Here are 7 crystals of space group P-62m that contain cadmium with their density, lattice parameter c and volume per atom, calculated with SevenNet-0 using SevenNet. As for the mean atomic mass, that is taken from the formula rather than calculated.

| crystal | density (g/cm³) | mean atomic mass (u) | c (Å) | volume per atom (Å³) |
|---|---|---|---|---|
| YCdPd | 7.70 | 102.6 | 3.8103 | 22.1 |
| SmCdPd | 8.89 | 123.1 | 3.9562 | 23.0 |
| NdCdPd | 8.53 | 121.0 | 4.0639 | 23.5 |
| CeCdPd | 8.59 | 119.6 | 4.0793 | 23.1 |
| LaCdPd | 8.11 | 119.2 | 4.1854 | 24.4 |
| ScCdSn | 6.49 | 92.0 | 4.1933 | 23.5 |
| Hf5Cd | 12.58 | 167.5 | 5.0710 | 22.1 |

In terms of lattice parameter c, the range runs from 3.8103 Å for YCdPd up to 5.0710 Å for Hf5Cd. Between the volume per atom and the lattice parameter c there is no clear connection in these results.